Band gap, mean nearest-neighbour distance and electron affinity of films with (11-20) faces: calculated values

This table contains 12 films with (11-20) faces. For each, the band gap, mean nearest-neighbour distance and electron affinity were calculated with PBE+D3(BJ) in CP2K.

| crystal | crystal structure | film | band gap (eV) | mean nearest-neighbour distance (Å) | electron affinity (eV) |
|---|---|---|---|---|---|
| SrCd2SbAs(11-20) | – | 9 Å, As at the surface | 0.4 | 2.85 | 3.3 |
| SrCd2SbP(11-20) | – | 9 Å, P at the surface | 0.5 | 2.79 | 3.2 |
| InN(11-20) | wurtzite | 7.1 Å | 0.5 | 2.13 | 4.9 |
| Sr2NF(11-20) | – | 8 Å, F at the surface | 0.6 | 2.46 | 1.6 |
| AlGaBiAs(11-20) | R3m | 8.6 Å | 0.7 | 2.54 | 3.9 |
| CaCd2P2(11-20) | P-3m1 | 8.6 Å | 0.7 | 2.67 | 3.6 |
| Sr4N2ClF(11-20) | – | 8 Å, Cl at the surface | 0.8 | 2.50 | 1.6 |
| Sr4BrN2F(11-20) | – | 8 Å, Br at the surface | 0.8 | 2.50 | 1.9 |
| CdSiAs2(11-20) | R3m | 4.1 Å | 1.1 | 2.38 | 4.2 |
| AlGaInSb3(11-20) | P3m1 | 4.4 Å | 1.1 | 2.68 | 3.7 |
| CaCdAsBr(11-20) | P-6m2 | 9.6 Å | 1.5 | 2.73 | 3.0 |
| ZnCdSeS(11-20) | R3m | 8.1 Å | 1.8 | 2.39 | 4.1 |

In this set, the mean nearest-neighbour distance does not follow the band gap in any clear way. Averaged over the 5 crystals that contain strontium, the band gap is 0.6 eV. For the remaining crystals it is 1.1 eV.